Below are degree of spin polarisation near the Fermi level and volume per atom for 6 crystals that contain ruthenium. Every value is a calculated result. The calculations used PBE and were run in CP2K.

| crystal | degree of spin polarisation (%) | volume per atom (Å³) |
|---|---|---|
| HfRuPb2O6 (Fm-3m) | 96.7 | 13.4 |
| RuMo (CsCl type) | 20.7 | 15.2 |
| HgRu3C (Pm-3m) | 30.6 | 14.0 |
| Zn2RhRu (Heusler) | 49.3 | 13.9 |
| Sr2NbRuO6 (I4/m) | 88.0 | 13.0 |
| Sr2ZrRuO6 (C2/m) | 99.3 | 13.4 |

For RuMo, the volume per atom is 15.2 Å³. No other crystal in the table reaches this value. At the other end, Sr2NbRuO6 has the smallest volume per atom, 13.0 Å³. As a rule, the degree of spin polarisation near the Fermi level is lower in crystals whose volume per atom is larger. Compare Sr2ZrRuO6 with Sr2NbRuO6. The volume per atom is 13.4 Å³ for Sr2ZrRuO6 and 13.0 Å³ for Sr2NbRuO6, so it is larger for Sr2ZrRuO6. The degree of spin polarisation near the Fermi level is 99.3 % for Sr2ZrRuO6 and 88.0 % for Sr2NbRuO6, which is higher for Sr2ZrRuO6. Averaged over the 3 crystals that contain oxygen, the volume per atom is 13.3 Å³. Averaged over the others, it is 14.4 Å³.